### Crystals of four elements: minimum direct gaps

Calculations with HSE06+D3(BJ) in VASP 6.6.1 gave the minimum direct gaps of 6 crystals of four elements shown in the table. Crystal structures were relaxed with LDA before these calculations. The mean atomic mass is not a calculated result. It follows from the chemical formula.

\begin{tabular}{lrr}
\hline
crystal & minimum direct gap (eV) & mean atomic mass (u) \\
\hline
RbNaPb2Cl6 (P4/mmm) & 2.4 & 74 \\
Ga4Sb2AsP (Ama2) & 0.8 & 79 \\
Al3Ga3Sb5P (P3m1) & 0.8 & 77 \\
Al3In3Sb5P (P3m1) & 0.3 & 89 \\
Al4Sb2AsP (Ama2) & 1.6 & 57 \\
In4Sb2AsP (Ama2) & 0.4 & 101 \\
\hline
\end{tabular}

Mean atomic mass and minimum direct gap tend to move in opposite directions across the table. RbNaPb2Cl6 and Al4Sb2AsP do not follow this tendency. The mean atomic mass of RbNaPb2Cl6 is higher (74 u vs. 57 u), yet its minimum direct gap is larger than that of Al4Sb2AsP (2.4 eV vs. 1.6 eV).

Minimum direct gap ranges from 0.3 eV for Al3In3Sb5P to 2.4 eV for RbNaPb2Cl6. For Al4Sb2AsP 1.6 eV, Ga4Sb2AsP 0.8 eV, In4Sb2AsP 0.4 eV, where only one element changes down its group, each step lowers minimum direct gap.